## Computed density and volume per atom of crystals that contain oxygen

This table collects calculated density and volume per atom for 7 crystals that contain oxygen. The method throughout is PET-OMat-S+D3(BJ), and the program is UPET 0.3.1. The mean atomic mass is given from the formula of each crystal. No calculation of the structure enters it.

| crystal | density (g/cm³) | volume per atom (Å³) | mean atomic mass (u) |
|---|---|---|---|
| KSrHfBiO6 (F-43m) | 7.0 | 14.38 | 61.0 |
| Ba2ZrTiO6 (Pmm2) | 6.0 | 14.07 | 51.0 |
| PtO2 (CdI2 type) | 10.5 | 11.97 | 75.7 |
| Al3GaO6 (R3) | 4.6 | 8.91 | 24.7 |
| VAl3O6 (R3) | 4.2 | 9.08 | 22.8 |
| Bi2SeO2 (I4/mmm) | 9.6 | 18.35 | 105.8 |
| BaSrTi2O6 (Fm-3m) | 5.6 | 12.45 | 41.7 |

The highest density in the table belongs to PtO2 (10.5 g/cm³). The lowest density belongs to VAl3O6 (4.2 g/cm³). The density and the mean atomic mass tend to go together here. Where the density is higher, the mean atomic mass is mostly higher as well. Compare PtO2 with Bi2SeO2: the density of PtO2 is higher (10.5 g/cm³ against 9.6 g/cm³), while its mean atomic mass is lower (75.7 u against 105.8 u). This runs against the tendency. Bi2SeO2 has heavier atoms than PtO2 and is still less dense. The larger volume per atom of Bi2SeO2, 18.35 Å³ compared with 11.97 Å³, accounts for this, since density is mean atomic mass divided by volume per atom.